This table holds the calculated elastic constant C13, elastic constant C44 and mean nearest-neighbour distance of 12 crystals of space group P4/mmm. The calculations were done in MACE 0.3.16 at the MACE-MPA-0 level.

| crystal | C13 (GPa) | C44 (GPa) | mean nearest-neighbour distance (Å) |
|---|---|---|---|
| LiLaIn6 | 27.36 | 20.64 | 3.21 |
| Zr2CuOs | 125.57 | 57.17 | 2.84 |
| NbIr | 166.94 | 100.44 | 2.82 |
| MnCuAg2 | 94.71 | 63.91 | 2.75 |
| Ti5Ni3 | 122.73 | 54.95 | 2.62 |
| ZrHfSiC | 44.77 | 68.52 | 2.53 |
| KLaRu2S6 | 70.50 | 6.22 | 2.52 |
| Fe6NiPt | 191.02 | 122.06 | 2.51 |
| MnFe4Co3 | 138.24 | 139.64 | 2.47 |
| Ba2TaPbO6 | 63.34 | 40.30 | 2.26 |
| Li2ZnSeO | 55.70 | 50.20 | 2.18 |
| Ba2NbGaO6 | 90.49 | 87.11 | 2.17 |

Knowing the mean nearest-neighbour distance of a crystal here does not tell you much about its elastic constant C44. Of all crystals here, Ba2NbGaO6 comes out with the smallest mean nearest-neighbour distance, 2.17 Å. At the other end is LiLaIn6, with 3.21 Å.